On the mean nearest-neighbour distance, density of states near the Fermi level and work function of films with (0001) faces that contain lead

The table below lists the mean nearest-neighbour distance, density of states near the Fermi level and work function of 8 films with (0001) faces that contain lead, all calculated at the PBE level with GPAW.

| crystal | crystal structure | film | mean nearest-neighbour distance (Å) | DOS within 0.2 eV of the Fermi level (states/eV per atom) | work function (eV) |
|---|---|---|---|---|---|
| GePb(0001) | – | 12 Å, Ge at the surface | 3.11 | 0.4 | 4.567 |
| SnPb(0001) | – | 12 Å, Sn at the surface | 3.37 | 0.5 | 4.068 |
| Pb(0001) | hcp | 11.9 Å | 3.44 | 0.5 | 3.765 |
| WPb2(0001) | P6_222 | 12.7 Å | 2.89 | 0.8 | 4.131 |
| CdPb(0001) | – | 12 Å, Cd at the surface | 3.44 | 0.5 | 3.738 |
| Sn2Pb3(0001) | – | 15 Å, Sn at the surface | 3.38 | 0.7 | 3.964 |
| Cd2Pb3(0001) | – | 15 Å, Cd at the surface | 3.44 | 0.7 | 4.107 |
| Ge2Pb3(0001) | – | 15 Å, Ge at the surface | 3.15 | 0.6 | 4.416 |

The extremes of work function are found in GePb(0001) (4.567 eV) and CdPb(0001) (3.738 eV). The work function and the mean nearest-neighbour distance broadly move in opposite directions: where the one is larger, the other is usually smaller. Compare Cd2Pb3(0001) with Sn2Pb3(0001): the work function is larger for Cd2Pb3(0001) (4.107 eV, against 3.964 eV), whereas the mean nearest-neighbour distance is larger (3.44 Å, against 3.38 Å).